Here we look at 16 crystals that contain aluminium. Their bulk modulus, longitudinal speed of sound and elastic constant C44 were calculated with PET-OMat-S, using UPET 0.3.1, and are collected in the table. It is worth remembering that calculations like these do not show which of the crystals can be made. Some exist only on paper.

```
crystal         structure  bulk modulus (GPa)  longitudinal speed of sound (km/s)  C44 (GPa)
TiAlCoNi             P4mm                 155                               6.096       83.1
TiV3Al2C2            P3m1                 152                               8.157      127.8
HfAlAu       half-Heusler                 128                               4.244       56.0
Al3CuPt              P3m1                 122                               5.385       58.3
Al2SbAs              P3m1                  57                               5.060       27.1
Al5Ni2PtRu2        P4/mmm                 174                               5.890       97.9
Al5GaP2N4            P31m                 130                               8.447       67.2
AlAuTe2              P3m1                  42                               2.956       10.5
AlIn4As2P3            R3m                  57                               4.610       26.8
Al3CuIr              P3m1                 132                               5.658       68.4
GaAlSb2             P-4m2                  48                               4.323       37.5
ZrHfAl2Au2          P-62m                 130                               4.404       86.3
ScAl2GaN4          P4/mmm                 214                               9.365      203.5
TiAl2Co2           I4/mmm                 134                               6.492      129.0
Al4In4AsN7           P3m1                 125                               6.135       45.0
Al3BAs4             P-43m                  76                               6.041       60.6
```

In this set, no crystal has a bulk modulus above that of ScAl2GaN4 (214 GPa), and none has one below that of AlAuTe2 (42 GPa). On the whole, a higher bulk modulus goes with a higher elastic constant C44 in this table. A case that runs against it is TiAlCoNi, whose bulk modulus of 155 GPa exceeds the 134 GPa of TiAl2Co2, while its elastic constant C44 of 83.1 GPa is lower than the value for TiAl2Co2, 129.0 GPa. Averaged over the 4 crystals that contain arsenic, the bulk modulus is 79 GPa, against 130 GPa for the remaining crystals.